The following table gives the minimum direct gap, ionisation energy and electron affinity of 6 films with (11-20) faces, as calculated with PBEsol+D3(BJ) in VASP. The calculations used structures that had previously been relaxed with PBEsol.

| crystal | crystal structure | film | minimum direct gap (eV) | ionisation energy (eV) | electron affinity (eV) |
|---|---|---|---|---|---|
| Al3InSb3As(11-20) | R3m | 4.3 Å | 1.04 | 4.29 | 3.5 |
| MgZnSe2(11-20) | R3m | 6.1 Å | 2.27 | 5.82 | 3.6 |
| ZnSiN2(11-20) | P3m1 | 7.6 Å | 1.09 | 5.23 | 4.1 |
| AlBN2(11-20) | P3m1 | 8.6 Å | 2.72 | 5.17 | 2.5 |
| Na2Li2TeSe(11-20) | R3m | 4.7 Å | 2.47 | 4.40 | 2.0 |
| Cd2AsBr(11-20) | P3m1 | 8.9 Å | 0.82 | 5.18 | 4.4 |

On the whole, the minimum direct gap decreased as the electron affinity increased, so that crystals with a larger electron affinity mostly had a smaller minimum direct gap. An exception to this tendency was MgZnSe2(11-20): its electron affinity was larger than that of Al3InSb3As(11-20) (3.6 eV against 3.5 eV), yet its minimum direct gap was larger (2.27 eV against 1.04 eV). The largest electron affinity in the table was found for Cd2AsBr(11-20) (4.4 eV), the smallest for Na2Li2TeSe(11-20) (2.0 eV).